Films with (100) faces that contain phosphorus compared by ionisation energy, band gap and electron affinity

The following table gives calculated values of ionisation energy, band gap and electron affinity for 9 films with (100) faces that contain phosphorus. All values were obtained with r2SCAN in VASP 6.6.1. Prior to these calculations, all structures were relaxed with PBE.

| crystal | crystal structure | film | ionisation energy (eV) | band gap (eV) | electron affinity (eV) |
|---|---|---|---|---|---|
| Al3Sb2P(100) | I-4m2 | 10.6 Å | 5.1 | 0.646 | 4.407 |
| In3SbAsP(100) | Imm2 | 11.1 Å | 4.9 | 0.699 | 4.177 |
| In5AsP4(100) | I-4m2 | 6.4 Å | 5.3 | 0.858 | 4.468 |
| BaFe2P2O8(100) | P-1 | 4.0 Å | 4.7 | 1.191 | 3.533 |
| Ga5Sb2As2P(100) | Imm2 | 8.3 Å | 5.1 | 1.202 | 3.871 |
| AuPS4(100) | I-4 | 6.6 Å | 6.5 | 1.256 | 5.213 |
| Al4Ga2As3P3(100) | – | 8 Å, P at the surface | 5.7 | 1.535 | 4.148 |
| Al5As4P(100) | Imm2 | 8.0 Å | 5.7 | 1.576 | 4.160 |
| Al2InP3(100) | Cmc2_1 | 17.9 Å | 5.9 | 2.024 | 3.865 |

Crystals with a larger band gap tend, on the whole, to have a higher ionisation energy as well. BaFe2P2O8(100) departs from this trend. Its band gap is larger than that of Al3Sb2P(100) (1.191 eV against 0.646 eV), yet its ionisation energy is lower (4.7 eV against 5.1 eV). Of the crystals listed, Al2InP3(100) has the largest band gap, at 2.024 eV, and Al3Sb2P(100) the smallest band gap, at 0.646 eV.